Crystals that contain tin compared by elastic constant C44, longitudinal speed of sound, elastic constant C13 and mean nearest-neighbour distance

Here we collect calculated elastic constant C44, longitudinal speed of sound, elastic constant C13 and mean nearest-neighbour distance for 7 crystals that contain tin. The calculations used PET-OMat-S and were run in UPET.

| crystal | C44 (GPa) | longitudinal speed of sound (km/s) | C13 (GPa) | mean nearest-neighbour distance (Å) |
|---|---|---|---|---|
| HfSnC2 (P3m1) | 51 | 5.095 | 92.2 | 2.186 |
| Hf3Sn3N8 (R-3m) | 70 | 5.719 | 108.3 | 2.136 |
| LuPtSn2 (P4/mmm) | 36 | 3.416 | 71.7 | 3.112 |
| WSnS4 (P-4m2) | 32 | 4.116 | 38.0 | 2.493 |
| SnSe2 (I-42d) | 11 | 1.903 | 10.6 | 2.577 |
| Mg3Sn (P6_3/mmc) | 11 | 4.152 | 27.6 | 3.173 |
| VGeSnC (P3m1) | 18 | 3.865 | 82.8 | 2.140 |

Crystals with a higher elastic constant C13 mostly have a smaller mean nearest-neighbour distance, though this is a tendency and not a strict rule. HfSnC2 and VGeSnC go against this trend. HfSnC2 has the higher elastic constant C13 of the two (92.2 GPa against 82.8 GPa), yet its mean nearest-neighbour distance (2.186 Å) is larger than that of VGeSnC (2.140 Å). The mean nearest-neighbour distance ranges from 2.136 Å for Hf3Sn3N8 to 3.173 Å for Mg3Sn.